Calculations with PBEsol, run in Quantum ESPRESSO, provide the Young's modulus and minimum direct gap of the 13 crystals of two elements below.

| crystal | Young's modulus (GPa) | minimum direct gap (eV) |
|---|---|---|
| KBr (CsCl type) | 25.7 | 4.287 |
| BeF2 (P3_121) | 44.7 | 8.494 |
| CsH (CsCl type) | 27.7 | 2.544 |
| La2O3 (R-3) | 118.0 | 3.767 |
| Rb2O (antifluorite) | 26.6 | 2.212 |
| BaBr2 (Pnma) | 28.0 | 4.117 |
| TiO2 (C2/m) | 173.5 | 2.995 |
| TiO2 (fluorite) | 237.3 | 1.815 |
| ZrO2 (P2_1/c) | 234.3 | 3.652 |
| Ca2Pb (antifluorite) | 50.0 | 0.679 |
| Cs3Bi (Fm-3m) | 12.9 | 0.834 |
| InBr (Cmcm) | 25.5 | 0.945 |
| Sn3N4 (P6_3/m) | 89.0 | 0.166 |

The Young's modulus and the minimum direct gap show no clear relation in this table. The mean Young's modulus is 157.9 GPa for the 5 crystals that contain oxygen and 37.9 GPa for all other entries. The Young's modulus hardly differs between KBr and InBr, at 25.7 GPa and 25.5 GPa, while the minimum direct gap differs clearly, at 4.287 eV and 0.945 eV. No crystal here exceeds TiO2 (fluorite) in Young's modulus (237.3 GPa), and none falls below Cs3Bi (12.9 GPa).